Here we have calculated the volumes per atom for 12 crystals that contain phosphorus, using PET-OMat-S as the method and UPET as the program, and collected the results in a table. The mean atomic mass in the table is not a result of the calculations. It follows directly from the chemical formula.

| crystal | structure | volume per atom (Å³) | mean atomic mass (u) |
|---|---|---|---|
| Ta2VMoP4 | Pm | 15.19 | 79.1 |
| In3AsP2 | Pm | 27.48 | 80.2 |
| HfMoP2 | P-3m1 | 16.13 | 84.1 |
| Au2P | cubic Laves | 19.21 | 141.6 |
| V3AsP2 | Cmcm | 14.02 | 48.3 |
| Al2AsP | Pmc2_1 | 22.14 | 40.0 |
| In4Sb2PN | R3m | 28.30 | 93.5 |
| Al3AsP2 | Cc | 21.71 | 36.3 |
| Al2Ga2SbAs2P | C2 | 24.40 | 62.0 |
| AlGaIn2As2P2 | C2 | 24.92 | 67.3 |
| SrP2C | R-3m | 31.30 | 40.4 |
| GeP2 | Pa-3 | 18.38 | 44.9 |

If we compare the mean atomic mass with the volume per atom, no clear pattern appears in these data.